Point defects in crystals that contain phosphorus: calculated defect formation energy and maximum shift of a host atom

The table gives the defect formation energy and maximum shift of a host atom calculated for 12 point defects in crystals that contain phosphorus. The calculations were performed with SevenNet at the SevenNet-l3i5+D3(BJ) level.

<table>
<tr><th>crystal</th><th>crystal structure</th><th>defect</th><th>defect formation energy (eV)</th><th>max. shift of a host atom (Å)</th></tr>
<tr><td>InP</td><td>wurtzite</td><td>In-on-P antisite, cell of 36 atoms</td><td>1.44</td><td>0.21</td></tr>
<tr><td>B6P</td><td>R-3m</td><td>P vacancy, cell of 27 atoms</td><td>6.34</td><td>0.09</td></tr>
<tr><td>AlGaSbP</td><td>Cm</td><td>Sb vacancy, −1.5% biaxial strain in the (10-10) plane, cell of 35 atoms</td><td>1.60</td><td>0.66</td></tr>
<tr><td>Ga2AsP</td><td>R3m</td><td>P vacancy (site 2 of 2), cell of 31 atoms</td><td>2.91</td><td>0.23</td></tr>
<tr><td>AlIn3P4</td><td>P-43m</td><td>P-on-In antisite, cell of 32 atoms</td><td>1.46</td><td>0.20</td></tr>
<tr><td>In4PN3</td><td>P-43m</td><td>P interstitial, cell of 33 atoms</td><td>0.97</td><td>0.94</td></tr>
<tr><td>Al2AsP</td><td>P-4m2</td><td>Al-on-As antisite, cell of 32 atoms</td><td>3.22</td><td>0.11</td></tr>
<tr><td>Al4GaP5</td><td>R3m</td><td>Ga-on-Al antisite (site 3 of 4), cell of 30 atoms</td><td>0.36</td><td>0.01</td></tr>
<tr><td>Ga6As5P</td><td>P3m1</td><td>As vacancy (site 5 of 5), cell of 35 atoms</td><td>2.60</td><td>0.96</td></tr>
<tr><td>CsPH2O4</td><td>P2_1/m</td><td>O vacancy (site 1 of 3), cell of 31 atoms</td><td>3.38</td><td>1.03</td></tr>
<tr><td>PI3</td><td>R-3</td><td>F interstitial, cell of 33 atoms</td><td>−2.49</td><td>1.21</td></tr>
<tr><td>GaP</td><td>zinc blende</td><td>Ga-on-P antisite, cell of 32 atoms</td><td>0.65</td><td>0.04</td></tr>
</table>

When the maximum shift of a host atom is compared with the defect formation energy, no clear pattern emerges.

All defects are neutral, and their energies refer to atoms exchanged with the pure elements.